Listed below are the lattice parameter c, bulk modulus, volume per atom and lattice parameter b of 6 crystals of space group Ibam. All values were calculated at the MACE-MPA-0 level, with MACE used throughout.

| crystal | c (Å) | bulk modulus (GPa) | volume per atom (Å³) | b (Å) |
|---|---|---|---|---|
| Ba2I2O | 6.94 | 23.3 | 37.304 | 14.14 |
| Sr2HgBi2 | 7.22 | 31.4 | 36.749 | 14.10 |
| Na3LiO2 | 5.86 | 34.2 | 15.471 | 11.05 |
| LiGaSe2 | 6.22 | 17.0 | 25.681 | 10.66 |
| Li3FeN2 | 4.76 | 93.8 | 9.272 | 9.67 |
| WSiGe | 4.62 | 234.1 | 14.391 | 9.29 |

The bulk modulus and the volume per atom are found to change in opposite directions in most cases. Ba2I2O goes against this: its bulk modulus is higher than that of LiGaSe2 (23.3 GPa against 17.0 GPa), yet its volume per atom is larger (37.304 Å³ against 25.681 Å³). Of all entries, WSiGe has the highest bulk modulus and LiGaSe2 the lowest, with 234.1 GPa and 17.0 GPa respectively.